# Elastic constant C33 and product of resistivity and mean free path of crystals of space group P3m1 that contain carbon

The following table covers 12 crystals of space group P3m1 that contain carbon. Their elastic constant C33 and product of resistivity and mean free path are not measured values but results of r2SCAN calculations that I carried out with the unnamed plane-wave code.

| crystal | C33 (GPa) | resistivity × mean free path (×10⁻¹⁶ Ω m²) |
|---|---|---|
| NbMoCN | 773 | 21.402 |
| TiVCN | 652 | 21.118 |
| TaWC | 554 | 11.053 |
| Hf2TaC2N | 508 | 13.404 |
| TiWC | 499 | 52.381 |
| Hf2NbC2N | 499 | 15.822 |
| TaNbC | 491 | 24.022 |
| TaVC | 481 | 23.021 |
| Hf2TiCN2 | 477 | 10.230 |
| Hf2NbCN2 | 469 | 9.395 |
| ZrHf2CN2 | 460 | 10.088 |
| NbAlC2 | 109 | 53.364 |

Sorting the crystals by elastic constant C33 does not bring their products of resistivity and mean free path into any recognizable pattern. At 53.364 ×10⁻¹⁶ Ω m², the product of resistivity and mean free path of NbAlC2 is the largest in the set. The smallest product of resistivity and mean free path belongs to Hf2NbCN2, with 9.395 ×10⁻¹⁶ Ω m². Hf2TaC2N and TiWC have nearly the same elastic constant C33 (508 GPa and 499 GPa), yet their products of resistivity and mean free path differ clearly: 13.404 ×10⁻¹⁶ Ω m² against 52.381 ×10⁻¹⁶ Ω m².